# Gallium-doped crystals and their change in volume per atom and distance to the site's neighbours

Below, 10 gallium-doped crystals are listed together with their change in volume per atom and distance to the site's neighbours. All values were obtained from calculations with LDA in VASP 6.6.1.

```
crystal    crystal structure                      defect  change in volume (%)  mean distance to neighbours (Å)
AlRh3               P6_3/mmc  Ga-doped, cell of 24 atoms                 0.069                             2.66
MgZn3Se3S                 Pm  Ga-doped, cell of 32 atoms                 1.394                             2.52
InP              zinc blende  Ga-doped, cell of 32 atoms                -1.393                             2.37
Si3Sn                    R3m  Ga-doped, cell of 28 atoms                -2.079                             2.36
Si2Ge2SnC               P3m1  Ga-doped, cell of 24 atoms                -2.228                             2.16
GeO2                P4_2/mnm  Ga-doped, cell of 24 atoms                 1.222                             1.94
Ge3N4                  Fd-3m  Ga-doped, cell of 28 atoms                 0.699                             1.93
MgO                 P4_2/mnm  Ga-doped, cell of 32 atoms                 0.965                             1.89
LiInTeO                 Pmm2  Ga-doped, cell of 32 atoms                -1.363                             1.87
Si2GeO6                   C2  Ga-doped, cell of 36 atoms                 0.973                             1.81
```

The change in volume per atom and the distance to the site's neighbours vary largely independently of each other in the table. The change in volume per atom ranges from -2.228 % for Ga-doped Si2Ge2SnC to 1.394 % for Ga-doped MgZn3Se3S. For the 3 crystals that contain silicon, the mean change in volume per atom amounts to -1.111 %. For all others it is 0.228 %.